The table lists band gaps for 7 crystals that contain tantalum, calculated with HSE06 in VASP 6.6.1. Structural relaxation was performed separately, with PBEsol. Mean atomic masses are obtained from the formulas, not from the calculations.

| crystal | band gap (eV) | mean atomic mass (u) |
|---|---|---|
| ScTaNbAlO8 (Cm) | 4.92 | 39.48 |
| TaVO5 (I4mm) | 1.31 | 44.56 |
| Sr2TaGaO6 (I4/m) | 5.71 | 52.19 |
| NaTaS3 (R3c) | 1.42 | 60.02 |
| ZrTaCN (P4/mmm) | 0.00 | 74.55 |
| Li3TaTe2Se2 (Cmm2) | 2.77 | 76.86 |
| TaCu3Se4 (P-43m) | 2.51 | 85.93 |

Mean atomic mass and band gap do not follow each other in any evident way here. The largest band gap in the table belongs to Sr2TaGaO6 (5.71 eV), the smallest to ZrTaCN (0.00 eV). For the subset of 3 crystals that contain oxygen, the average band gap is 3.98 eV. The complementary subset averages 1.67 eV.